Crystals that contain carbon: calculated elastic constant C33 and formation energy

Listed below are 10 crystals that contain carbon with their elastic constant C33 and formation energy, all calculated with PET-OMat-S in UPET 0.3.1.

| crystal | C33 (GPa) | formation energy (eV/atom) |
|---|---|---|
| Nb3CN2 (I4/mmm) | 520.55 | −0.826 |
| Ta2VC3 (P-3m1) | 508.88 | −0.565 |
| Ta3NbC2 (P3m1) | 435.26 | −0.604 |
| Ta3C2 (P6_3/mmc) | 413.33 | −0.400 |
| ZrRuC (P-62m) | 377.86 | −0.311 |
| Ti5VC4 (P-3m1) | 328.58 | −0.669 |
| ZrHf2B2C (P3m1) | 249.29 | −0.597 |
| Mn6AlNiC2 (P4/mmm) | 233.88 | −0.120 |
| Mg2Mn6CN (P4/mmm) | 188.49 | −0.134 |
| In2CS (R3m) | 112.36 | 0.248 |

In general, a higher elastic constant C33 goes with a lower formation energy in this table. Consider Ta2VC3 and Ti5VC4. Although the elastic constant C33 of Ta2VC3 is higher (508.88 GPa against 328.58 GPa), its formation energy is higher: −0.565 eV/atom against −0.669 eV/atom. Nb3CN2 has the highest elastic constant C33 in the table, at 520.55 GPa, and In2CS the lowest, at 112.36 GPa. Of the entries, 3 contain tantalum. Their mean elastic constant C33 is 452.49 GPa, against 287.29 GPa for the remainder.